### Crystals that contain germanium, computed volume per atom, density and effective hole mass

Calculated volume per atom, density and effective hole mass for 12 crystals that contain germanium follow. Method: GFN1-xTB, program: tblite 0.8.0. Atomic masses were taken from the formulas. They are not calculation output.

| crystal | structure | volume per atom (Å³) | density (g/cm³) | hole mass (mₑ) | mean atomic mass (u) |
|---|---|---|---|---|---|
| GeC7 | Cm | 7.167 | 4.539 | 0.87 | 20 |
| Si7GeC8 | P3m1 | 11.410 | 3.323 | 1.04 | 23 |
| TiSi4GeN8 | Pm | 11.546 | 3.543 | 2.14 | 25 |
| Si2GeN4 | P2_1/m | 11.834 | 3.705 | 2.07 | 26 |
| SiGe3C4 | P-43m | 12.068 | 5.057 | 0.66 | 37 |
| TiGe3C4 | P3m1 | 12.195 | 5.341 | 0.86 | 39 |
| GeC | R-3m | 12.923 | 5.438 | 0.25 | 42 |
| Ge4PbC5 | R3m | 13.266 | 6.982 | 0.77 | 56 |
| Si16Ge3C | P1 | 20.906 | 2.698 | 0.34 | 34 |
| Si3Ge | P3m1 | 22.560 | 2.887 | 0.32 | 39 |
| Si2Ge | I-4m2 | 22.743 | 3.135 | 0.25 | 43 |
| Si5Ge6Sn | Cm | 23.788 | 4.043 | 0.16 | 58 |

Effective hole mass ranges from 0.16 mₑ for Si5Ge6Sn to 2.14 mₑ for TiSi4GeN8. Volume per atom and effective hole mass tend to move in opposite directions: where volume per atom is larger, effective hole mass is usually smaller.

TiSi4GeN8 and GeC7 go against this tendency. TiSi4GeN8 has the larger volume per atom (11.546 Å³ against 7.167 Å³), yet its effective hole mass is larger: 2.14 mₑ against 0.87 mₑ. Si7GeC8 and TiSi4GeN8 have nearly the same volume per atom (11.410 Å³, 11.546 Å³) but clearly different effective hole mass (1.04 mₑ, 2.14 mₑ).